Density and elastic constant C12 for a set of crystals that contain phosphorus

The table lists the density and elastic constant C12 of 10 crystals that contain phosphorus. All values were calculated with PET-MAD-S 1.6+D3(BJ) in UPET 0.3.1. Some of the crystals listed here exist only on paper. The calculations did not establish whether each of them can be made.

| crystal | structure | density (g/cm³) | C12 (GPa) |
|---|---|---|---|
| In3As2P | P3m1 | 5.37 | 44 |
| AlPSe2S2 | P-4 | 3.00 | 2 |
| GaBPN | P3m1 | 4.48 | 77 |
| SiPbP2 | R3m | 4.65 | 26 |
| Al3As2P | P3m1 | 3.33 | 45 |
| Ga3As2P | P3m1 | 5.00 | 41 |
| PTeI | P3m1 | 5.33 | 21 |
| B4PN3 | R-3m | 2.11 | 49 |
| AlTlAsP | P3m1 | 5.64 | 50 |
| Sn2AsP | R3m | 4.53 | 24 |

GaBPN came out with the highest elastic constant C12 (77 GPa), while AlPSe2S2 had the lowest (2 GPa). The density and the elastic constant C12 showed no clear relation in this table. The series Al3As2P 45 GPa, Ga3As2P 41 GPa, In3As2P 44 GPa differed in only one element, taken from successive rows of one group, yet its elastic constant C12 followed no single direction.